This table collects calculated mean nearest-neighbour distance and surface energy for 13 films that contain rhenium, obtained with PET-OMat-S as implemented in UPET 0.3.1.

```
crystal          crystal structure    film  mean nearest-neighbour distance (Å)  surface energy (J/m²)
Y2AlRe2Sb(010)                Amm2   4.2 Å                                2.702                  1.455
ReW2(001)                     Fmmm  13.2 Å                                2.678                  3.149
ReMo2(001)                    Fmmm  13.2 Å                                2.667                  2.805
ReTe2(001)                    Pa-3   9.8 Å                                2.648                  0.445
TaRe(100)                     Cmmm   7.9 Å                                2.648                  3.366
CoRe3(10-10)              P6_3/mmc  13.8 Å                                2.638                  3.201
TiRe2Mo(110)               Heusler   8.8 Å                                2.627                  2.915
ReMo(10-10)                   R-3m   4.8 Å                                2.573                  2.725
ReW3(0001)                    R-3m   4.5 Å                                2.515                  3.359
Re2W5(110)                    C2/m   4.3 Å                                2.512                  3.070
AlGaNi4Re2(100)               C2/m  10.6 Å                                2.487                  2.193
ReTeS(001)                   F-43m  15.1 Å                                2.486                  0.560
ReMoTe2S2(110)                Imm2   5.0 Å                                2.484                  0.555
```

In this set of crystals, the mean nearest-neighbour distance does not follow the surface energy in any clear way. Split by whether they contain tellurium, the crystals give mean values of surface energy of 0.520 J/m² for the 3 that do and 2.824 J/m² for those that do not. For surface energy, the extremes are TaRe(100) with 3.366 J/m² and ReTe2(001) with 0.445 J/m².